# Notes on density and volume per atom in crystals of two elements

Table of density and volume per atom, calculated with PBE-EpsX in VASP, covering 8 crystals of two elements. Mean atomic masses were taken from the formulae and are not outputs of the runs.

| crystal | mean atomic mass (u) | density (g/cm³) | volume per atom (Å³) |
|---|---|---|---|
| BN (zinc blende) | 12.4 | 3.5 | 5.84 |
| BAs (zinc blende) | 42.9 | 5.2 | 13.80 |
| GaP (zinc blende) | 50.3 | 4.0 | 20.72 |
| ZnSe (zinc blende) | 72.2 | 5.1 | 23.43 |
| GaAs (zinc blende) | 72.3 | 5.1 | 23.69 |
| PbSe (rock salt) | 143.1 | 7.9 | 29.92 |
| SrTe (CsCl type) | 107.6 | 5.2 | 34.16 |
| PbTe (rock salt) | 167.4 | 7.9 | 35.28 |

Range of volume per atom: from 5.84 Å³ for BN up to 35.28 Å³ for PbTe. The volume per atom broadly follows the mean atomic mass: a higher mean atomic mass usually comes with a larger volume per atom.

PbSe goes against this: its mean atomic mass is higher than that of SrTe (143.1 u against 107.6 u), yet its volume per atom of 29.92 Å³ is smaller than the 34.16 Å³ of SrTe. For the 5 entries that have the zinc-blende structure, the mean volume per atom comes to 17.50 Å³, against 33.12 Å³ for the others.